## Table of crystals of three elements with volume per atom and shear modulus

We calculate volume per atom and shear modulus for 12 crystals of three elements with MACE-MPA-0, running MACE, and list the results below.

```
crystal   structure  volume per atom (Å³)  shear modulus (GPa)
TiCrN2         P2/m                  8.87                93.25
NiCu3Ru2      P-3m1                 12.61                70.05
ReMo2O9       P-3m1                 14.05               103.22
ZnAl2Ni      P2_1/m                 14.09                46.26
RhIrW6         Pm-3                 15.28               105.22
Nb8AsP7          C2                 15.77               106.42
ZnInPt6      P4/mmm                 15.91                57.43
Ta6AlPt        Pm-3                 17.14                93.18
Li4Mg3Hg      Im-3m                 19.27                14.71
Si3GeSn2      I-4m2                 25.47                27.96
Ca3GeS         Pnma                 28.36                19.33
GaSbSe3          Cc                 29.99                 8.95
```

The shear modulus and the volume per atom tend to move in opposite directions: a higher shear modulus usually comes with a smaller volume per atom. Not every pair follows the pattern. For Nb8AsP7 and NiCu3Ru2, the shear moduli are 106.42 GPa and 70.05 GPa, so Nb8AsP7 has the higher shear modulus, yet the volumes per atom are 15.77 Å³ and 12.61 Å³, and the volume per atom of Nb8AsP7 is the larger one. One more counterexample comes from Ta6AlPt and ZnAl2Ni. For shear modulus, we get 93.18 GPa for Ta6AlPt and 46.26 GPa for ZnAl2Ni. For volume per atom, we get 17.14 Å³ for Ta6AlPt and 14.09 Å³ for ZnAl2Ni. So Ta6AlPt has the higher shear modulus but the larger volume per atom. For the volume per atom, GaSbSe3 leads the table with 29.99 Å³, and TiCrN2 comes last with 8.87 Å³.